Crystals of space group P2/m: formation energy, volume per atom and net spin moment per atom

The table below lists the formation energy, volume per atom and net spin moment per atom of 7 crystals of space group P2/m. I calculated all values with PBE in VASP.

```
crystal,formation energy (eV/atom),volume per atom (Å³),net moment per atom (μB)
Nb3VO8,-2.55,11.6,0.23
V2FeNiSb8,-0.03,22.2,0.00
Ta3VO8,-2.61,11.7,0.22
Ni4HCl,0.19,12.3,0.32
VFe2PtSb8,-0.12,22.1,0.00
NbV3O8,-2.45,10.7,0.33
Mn11In4Sn,0.27,15.8,0.17
```

The volume per atom ranges from 10.7 Å³ for NbV3O8 up to 22.2 Å³ for V2FeNiSb8. On the whole, volume per atom falls as net spin moment per atom rises in this table, though not in every case. There are exceptions, such as Ni4HCl and Nb3VO8: Ni4HCl has the larger net spin moment per atom (0.32 μB against 0.23 μB), yet its volume per atom is larger (12.3 Å³ against 11.6 Å³). I split the table into the 3 crystals that contain oxygen and the remaining ones. Their mean volumes per atom are 11.3 Å³ and 18.1 Å³.